### Table of point defects in crystals that contain caesium: maximum atomic spin moment, maximum gap near the Fermi level and outward shift of the neighbours

This table covers 10 point defects in crystals that contain caesium. For each, the maximum atomic spin moment, maximum gap near the Fermi level and outward shift of the neighbours were computed with PBEsol. The unnamed code was used.

```
crystal     crystal structure                                                                defect  max. spin moment of an atom (μB)  max. gap near the Fermi level (eV)  mean outward shift of neighbours (Å)
CsVBr3               P6_3/mmc                                          Br vacancy, cell of 29 atoms                             2.624                               0.240                                  0.01
Cs2PtCl3F3               Fmm2                            Cl vacancy (site 2 of 2), cell of 35 atoms                             0.379                               1.040                                 -0.07
ThCs2Cl6                P-3m1                                          Cl vacancy, cell of 26 atoms                             0.250                               4.330                                  0.10
CsNbWO6                  Imma                                          Cs vacancy, cell of 35 atoms                             0.131                               2.891                                  0.02
Cs5RbCl6                P-3m1                            Cs vacancy (site 1 of 3), cell of 35 atoms                             0.117                               4.944                                  0.20
Cs2AlAgCl6              Fm-3m                                          Cs vacancy, cell of 39 atoms                             0.109                               2.083                                  0.04
CsLaS2                   R-3m  Cs vacancy, +2% biaxial strain in the (0001) plane, cell of 27 atoms                             0.080                               2.573                                  0.07
Cs3NbO8                 I-42m                            Cs vacancy (8-fold site), cell of 47 atoms                             0.061                               2.773                                  0.09
Cs3RbF4                 Pm-3m                   F vacancy (next to 4 Cs and 2 Rb), cell of 31 atoms                             0.018                               4.375                                  0.11
Cs3RbI2Br2               R-3m                                          Br vacancy, cell of 31 atoms                             0.017                               3.168                                  0.05
```

Crystals with a larger maximum gap near the Fermi level mostly have a larger outward shift of the neighbours as well. This is a tendency, not a strict rule. One exception is the Cs vacancy in CsNbWO6 compared with the Cs vacancy in CsLaS2: the Cs vacancy in CsNbWO6 has the larger maximum gap near the Fermi level of the two (2.891 eV against 2.573 eV), yet its outward shift of the neighbours is smaller (0.02 Å against 0.07 Å). The tendency is likewise broken by the Br vacancy in Cs3RbI2Br2 and the Cs vacancy in Cs3NbO8. For the Br vacancy in Cs3RbI2Br2, a maximum gap near the Fermi level of 3.168 eV is obtained. For the Cs vacancy in Cs3NbO8, 2.773 eV is obtained. So the Br vacancy in Cs3RbI2Br2 has the larger maximum gap near the Fermi level. Its outward shift of the neighbours of 0.05 Å is still smaller than that of the Cs vacancy in Cs3NbO8 (0.09 Å). Of all entries, the outward shift of the neighbours of the Cs vacancy in Cs5RbCl6 is largest (0.20 Å). That of the Cl vacancy in Cs2PtCl3F3 is smallest (-0.07 Å). A mean outward shift of the neighbours of 0.12 Å is obtained for the 3 crystals that contain rubidium. The remaining crystals give 0.04 Å.